Listed below are 7 point defects in crystals that contain bromine with their substitution energy and change in volume per atom, as obtained from SevenNet-l3i5+D3(BJ) calculations in SevenNet.

```
crystal     crystal structure                      defect  substitution energy (eV)  change in volume (%)
Cu2BrCl                P4_2cm  Ag-doped, cell of 32 atoms                       0.1                  1.91
Cs2AgBiBr6              Fm-3m  Sb-doped, cell of 40 atoms                       0.5                 −0.76
LiInI2Br2                P2/m  Zn-doped, cell of 24 atoms                       0.7                 −1.55
H6C6Br3N               P2_1/m   S-doped, cell of 32 atoms                       0.8                 −2.09
NaAgBr2                  R-3m   S-doped, cell of 28 atoms                       1.7                 −1.78
LuScBr2O2                P4mm  Te-doped, cell of 24 atoms                       2.2                  0.87
Li6BrCl5                 P2/m  Te-doped, cell of 24 atoms                       4.1                  6.13
```

Between change in volume per atom and substitution energy there is no evident correlation here. S-doped H6C6Br3N has the smallest change in volume per atom in the table, at −2.09 %. The largest change in volume per atom, 6.13 %, is found for Te-doped Li6BrCl5. The energies listed are for neutral defects, with the pure elements as the reservoir for exchanged atoms.